The table covers 12 crystals of space group P-6m2. Their density of states near the Fermi level and volume per atom were not measured but calculated, using LDA as implemented in SIESTA 5.4.2. The column of mean atomic mass was derived from the chemical formula alone and was not calculated.

```
crystal,DOS within 0.2 eV of the Fermi level (states/eV per atom),volume per atom (Å³),mean atomic mass (u)
Ir3Ru3W2,0.503,13.8,155.94
TaAsI,0.524,22.0,127.59
Cu6PtIr3,0.887,12.5,115.30
TaAsBr,0.525,19.9,111.93
NbBiSe4,0.880,23.8,102.96
TaMoSe4,0.445,20.1,98.80
TiMoTe2Se2,0.466,22.4,92.83
MgSnTeSe,0.572,34.6,87.40
Mo2GeC,0.401,12.6,69.14
Al2SbF,0.410,18.8,48.68
ZrTiN2,0.272,10.4,41.78
LiAl7,0.373,15.8,24.48
```

Where the density of states near the Fermi level was higher, the mean atomic mass was mostly higher too. NbBiSe4 and Ir3Ru3W2 did not fit this. The density of states near the Fermi level of NbBiSe4 was higher (0.880 states/eV per atom against 0.503 states/eV per atom), but its mean atomic mass, 102.96 u, was lower than the 155.94 u of Ir3Ru3W2. Likewise, MgSnTeSe had a higher density of states near the Fermi level than TaAsI, 0.572 states/eV per atom compared with 0.524 states/eV per atom. Its mean atomic mass, at 87.40 u, was nevertheless lower than the 127.59 u recorded for TaAsI. The highest density of states near the Fermi level in the table belonged to Cu6PtIr3 (0.887 states/eV per atom), the lowest to ZrTiN2 (0.272 states/eV per atom).